## Computed band gaps of crystals with the spinel structure

We calculated the band gaps of 17 crystals with the spinel structure with WC. The calculations were run in SIESTA, and the results are collected in the table below. The crystal structures were relaxed beforehand with PBEsol, a different method from the one used for the values here. Unlike the other columns, the mean atomic mass was not calculated but simply taken from the formula.

| crystal | band gap (eV) | mean atomic mass (u) |
|---|---|---|
| Fe2CoO4 | 0.00 | 34 |
| Cr2CuO4 | 0.00 | 33 |
| TiCo2O4 | 0.00 | 33 |
| Mn2CoO4 | 0.00 | 33 |
| TiFe2O4 | 0.00 | 32 |
| V2CdSe4 | 0.00 | 76 |
| Ga2CuO4 | 0.00 | 38 |
| TiMn2O4 | 0.16 | 32 |
| In2CdSe4 | 0.21 | 94 |
| Cr2CdSe4 | 0.37 | 76 |
| Y2CdSe4 | 0.54 | 87 |
| Al2CoO4 | 0.68 | 25 |
| Al2CdSe4 | 1.55 | 69 |
| Ga2CdO4 | 1.68 | 45 |
| ZnGa2O4 | 2.54 | 38 |
| MgGa2O4 | 3.24 | 33 |
| Mg2SiO4 | 4.85 | 20 |

Sorting the table by the band gap leaves the mean atomic mass without any clear pattern.